For 9 crystals that contain oxygen, the elastic constant C12, elastic constant C44 and Poisson's ratio were calculated with r2SCAN+D3(BJ). The calculations were performed with the unnamed code, and the results are collected in the table.

```
crystal,C12 (GPa),C44 (GPa),Poisson's ratio
Al2O3 (R-3),136.50,105,0.226
YIO (P4/nmm),27.91,10,0.228
Ba2TiSiO6 (Fm-3m),143.12,175,0.231
Sr3LiNbO6 (R-3c),84.10,45,0.281
Sc2ZnO4 (spinel),127.28,96,0.294
YBiS2O (P4/nmm),64.92,13,0.306
Y2O3 (Ia-3),115.04,75,0.309
AlInCu2O4 (P-3m1),92.47,26,0.353
ScInCu2O4 (P-3m1),78.84,19,0.366
```

With 143.12 GPa, Ba2TiSiO6 has the highest elastic constant C12 of all crystals in the table, whereas the elastic constant C12 of YIO is lowest, at 27.91 GPa. The elastic constants C44 and elastic constants C12 in the table are broadly correlated: crystals with a higher elastic constant C44 mostly show a higher elastic constant C12. This trend is not followed by Sr3LiNbO6 and AlInCu2O4. For Sr3LiNbO6, the elastic constant C44 is 45 GPa and the elastic constant C12 is 84.10 GPa, while for AlInCu2O4 they are 26 GPa and 92.47 GPa. Thus the elastic constant C44 of Sr3LiNbO6 is higher, but its elastic constant C12 is lower. The 3 crystals that contain yttrium have a mean elastic constant C12 of 69.29 GPa, whereas the mean for the remaining crystals is 110.39 GPa.

Calculations of this kind do not show whether all of these crystals can be made, and some of them exist only on paper.